Table of mean nearest-neighbour distance, minimum direct gap and density for crystals that contain oxygen

For 12 crystals that contain oxygen, the table gives the mean nearest-neighbour distance, minimum direct gap and density as calculated in VASP at the PBEsol level. Unlike the other columns, the mean atomic mass is fixed by the formula alone.

| crystal | mean nearest-neighbour distance (Å) | minimum direct gap (eV) | density (g/cm³) | mean atomic mass (u) |
|---|---|---|---|---|
| Li8CeO6 (R-3) | 1.939 | 2.6 | 3.4 | 19.44 |
| ZrHfSiO6 (P2) | 1.767 | 4.9 | 3.5 | 43.75 |
| Ti2CO2 (I-4m2) | 1.873 | 0.9 | 3.7 | 27.95 |
| HfSiGeO6 (P2) | 1.695 | 4.6 | 3.8 | 41.69 |
| NaIO3 (P6_3) | 1.925 | 3.9 | 4.1 | 39.58 |
| V2Te2O9 (Fdd2) | 1.786 | 2.1 | 5.0 | 38.54 |
| K3TaNb2O9 (Amm2) | 2.096 | 2.3 | 5.4 | 41.87 |
| Ga2In2SiO8 (C2/m) | 1.850 | 1.8 | 5.6 | 40.40 |
| YInCu2O4 (P-3m1) | 1.916 | 0.8 | 5.7 | 49.35 |
| MgIn2O4 (Imma) | 2.092 | 1.4 | 6.0 | 45.42 |
| KBiO2 (P4mm) | 2.318 | 1.2 | 6.7 | 70.02 |
| Hg3PBrO4 (P2_13) | 1.931 | 2.3 | 8.7 | 86.29 |

There is a tendency for the density to be higher when the mean atomic mass is higher. ZrHfSiO6 and V2Te2O9 run counter to this tendency. The mean atomic mass of ZrHfSiO6 (43.75 u) exceeds that of V2Te2O9 (38.54 u), whereas the density of ZrHfSiO6 (3.5 g/cm³) is lower than that of V2Te2O9 (5.0 g/cm³). Comparing ZrHfSiO6 with V2Te2O9, the heavier atoms point to a higher density for ZrHfSiO6. The larger volume per atom of ZrHfSiO6, 20.7 Å³ against 12.8 Å³, reverses this and makes ZrHfSiO6 the less dense crystal. The density is highest for Hg3PBrO4, at 8.7 g/cm³, and lowest for Li8CeO6, at 3.4 g/cm³.